Formation energies of crystals that contain oxygen

The table below gives the formation energies of 18 crystals that contain oxygen, calculated with RPA@r2SCAN in VASP 6.6.1. Prior to these calculations, all structures had been relaxed using HSE06. The column for mean atomic mass follows from each formula alone and is independent of the calculations.

| crystal | mean atomic mass (u) | formation energy (eV/atom) |
|---|---|---|
| SiO2 (rutile) | 20.0 | −2.9453 |
| MgVPO6 (Cm) | 22.5 | −2.4250 |
| TiSiO4 (I-4m2) | 23.3 | −2.9652 |
| ScAlO3 (R-3c) | 24.0 | −3.5087 |
| GeCO4 (I-4) | 24.8 | −1.3956 |
| Ca2MgO3 (P-3m1) | 25.4 | −3.0985 |
| KNaNb2O6 (P4/mmm) | 34.4 | −2.6529 |
| KGaO2 (R-3m) | 35.2 | −1.9547 |
| KNbO3 (P4mm) | 36.0 | −2.6906 |
| MgTaVO6 (Cm) | 39.1 | −2.7477 |
| LaAlO3 (R-3c) | 42.8 | −3.6391 |
| LaAlO3 (cubic perovskite) | 42.8 | −3.6306 |
| SrNiO2 (Cmcm) | 44.6 | −2.0594 |
| ZnSnO3 (Amm2) | 46.4 | −1.5315 |
| Sr2TaAlO6 (Fm-3m) | 47.9 | −3.3941 |
| Y2CuAgO4 (P-6m2) | 51.7 | −2.5788 |
| NaSr2AuO4 (P4/mmm) | 57.4 | −1.9957 |
| Sr3PbO4 (Pm-3m) | 66.8 | −2.5587 |

The highest formation energy in the table belongs to GeCO4 (−1.3956 eV/atom). The lowest formation energy belongs to LaAlO3 (R-3c) (−3.6391 eV/atom). There is no evident trend linking the mean atomic mass to the formation energy across these entries. Averaged over the 4 crystals that contain aluminium, the formation energy is −3.5431 eV/atom. For the remaining crystals the average is −2.4000 eV/atom.